Results for crystals of three elements: maximum zone-centre phonon frequency without LO shift and longitudinal speed of sound

The following table holds maximum zone-centre phonon frequency without LO shift and longitudinal speed of sound of 15 crystals of three elements, as computed with EAM in LAMMPS. We take the mean atomic mass from the formula, not from the calculations.

```
crystal	max. phonon at Γ, no LO shift (cm⁻¹)	mean atomic mass (u)	longitudinal speed of sound (km/s)
Fe7PdPt8 (Cmmm)	239.55	128.62	4.34
CoNi2Cu (Pmm2)	310.65	59.97	5.49
Co4NiPt2 (C2/m)	285.84	97.80	4.45
Co2CuAg (P2/m)	268.91	72.32	4.64
CoNiPd2 (P3m1)	276.53	82.62	4.77
CoNi2Cu (R3m)	312.92	59.97	5.41
CoNiPd2 (Pmmm)	256.53	82.62	4.88
Cu2AgAu (Pmm2)	209.61	107.98	3.81
Co3Ni4Pt (P2/m)	306.21	75.83	5.01
AgAu3Pd4 (C2/m)	179.37	140.56	3.84
TaAgW3 (Cm)	206.27	168.07	4.63
Fe3Co2Ni (P-3m1)	286.42	57.35	5.44
Cu3AgPt (Cm)	235.34	98.72	3.60
CoNi2Cu4 (Imm2)	293.72	61.50	5.03
FeCoNi2 (Pmma)	310.95	58.04	5.33
```

The maximum zone-centre phonon frequency without LO shift and the mean atomic mass tend to move in opposite directions: a higher maximum zone-centre phonon frequency without LO shift usually comes with a lower mean atomic mass. Not every pair follows the pattern. For CoNi2Cu (Pmm2) and Fe3Co2Ni, the maximum zone-centre phonon frequencies without LO shift are 310.65 cm⁻¹ and 286.42 cm⁻¹, so CoNi2Cu (Pmm2) has the higher maximum zone-centre phonon frequency without LO shift, yet the mean atomic masses are 59.97 u and 57.35 u, and the mean atomic mass of CoNi2Cu (Pmm2) is the higher one. The maximum zone-centre phonon frequency without LO shift spans from 179.37 cm⁻¹ for AgAu3Pd4 to 312.92 cm⁻¹ for CoNi2Cu (R3m).